## Table of net spin moments per atom for crystals that contain vanadium

The table lists 10 crystals that contain vanadium together with their net spin moments per atom, calculated with LDA in VASP 6.6.1. No calculation enters the mean atomic mass, which is given by the formula of each crystal.

| crystal | structure | net moment per atom (μB) | mean atomic mass (u) |
|---|---|---|---|
| La2ScV | Pmm2 | 0.46 | 93.4 |
| Zr2VRu3Si3 | Amm2 | 0.00 | 69.0 |
| VIr3O8 | C2/m | 0.04 | 63.0 |
| Zr2VN3 | I4/mmm | 0.00 | 45.9 |
| VWO5 | Amm2 | 0.08 | 45.0 |
| VMoN2 | P4/mmm | 0.00 | 43.7 |
| V2MnInO8 | C2/m | 0.33 | 33.3 |
| V2CuO6 | P-1 | 0.04 | 29.0 |
| VO2 | fluorite | 0.33 | 27.6 |
| YV2CoH6 | Amm2 | 0.05 | 25.6 |

Within this table, the net spin moment per atom and the mean atomic mass show no clear relation.